# Crystals with the rock-salt structure: lattice parameter a, Fermi velocity and density of states near the Fermi level

The 6 crystals with the rock-salt structure in the table below were treated with PBEsol+SOC in VASP, and their calculated lattice parameter a, Fermi velocity and density of states near the Fermi level are listed. The mean atomic mass is not a calculated quantity but follows directly from the chemical formula.

| crystal | a (Å) | mean Fermi velocity (×10⁵ m/s) | DOS within 0.2 eV of the Fermi level (states/eV per atom) | mean atomic mass (u) |
|---|---|---|---|---|
| LaTe | 6.390 | 6.5 | 0.68 | 133.25 |
| ZnTe | 5.664 | 6.2 | 0.52 | 96.49 |
| CdTe | 6.009 | 5.4 | 0.46 | 120.00 |
| InTe | 6.165 | 10.1 | 0.46 | 121.21 |
| GaTe | 5.810 | 11.7 | 0.39 | 98.66 |
| CdSe | 5.639 | 4.0 | 0.31 | 95.69 |

Without exception, the crystals occupy the same positions whether they are ranked by mean atomic mass or by lattice parameter a. Of the crystals considered, LaTe has the largest lattice parameter a, at 6.390 Å, whereas CdSe, at 5.639 Å, has the smallest.